## Volume per atom, bulk modulus and elastic constant C13 for a set of crystals of three elements

For 16 crystals of three elements, the table gives the volume per atom, bulk modulus and elastic constant C13. The calculations used SevenNet-0 as implemented in SevenNet. The column for mean atomic mass is derived from the formula alone.

```
crystal   structure  mean atomic mass (u)  volume per atom (Å³)  bulk modulus (GPa)  C13 (GPa)
Ga5InSb6         R3                 99.50                 31.09               39.01      27.17
ScInSe3    P6_3/mmc                 79.34                 27.39               54.95      33.16
GePb3S4      P4/mmm                102.81                 25.65               47.33      11.18
MgZnSe2         R3m                 61.91                 25.28               50.59      31.92
Ga2SbP        P-4m2                 73.05                 24.75               53.68      43.30
AlGa2P3       I-4m2                 43.23                 20.89               74.78      60.43
TaNbCo2      P4/mmm                 97.93                 14.75              172.99     155.82
Cd3BN3       P4/mmm                 55.72                 13.94              100.91      65.70
Nb2Co3Mo       R-3m                 76.43                 13.86              219.13     170.83
TaAsO5       P4/nmm                 47.98                 13.31              119.10      74.35
NiCuRu         P3m1                 74.44                 12.31              162.74     100.15
NiSb2O6       P-31m                 44.25                 11.85              123.74      67.79
TiSiC2          R3m                 24.99                 11.71              190.73     129.65
NbSi7C8        P3m1                 24.10                 10.93              204.76     109.89
HfVN2        P4/mmm                 64.36                 10.52              286.78     177.07
Ir3RuO8         R-3                 67.14                  9.95              270.65     206.46
```

- At 286.78 GPa, the bulk modulus of HfVN2 is the highest in the set. The bulk modulus of Ga5InSb6 is the lowest, at 39.01 GPa.
- The elastic constant C13 and the bulk modulus tend to rise together.
- An exception is TaNbCo2. Its elastic constant C13 is higher than that of NbSi7C8 (155.82 GPa against 109.89 GPa), but its bulk modulus is lower: 172.99 GPa against 204.76 GPa.
- The mean bulk modulus is 55.82 GPa over the 3 crystals that contain gallium and 154.18 GPa over the remaining ones.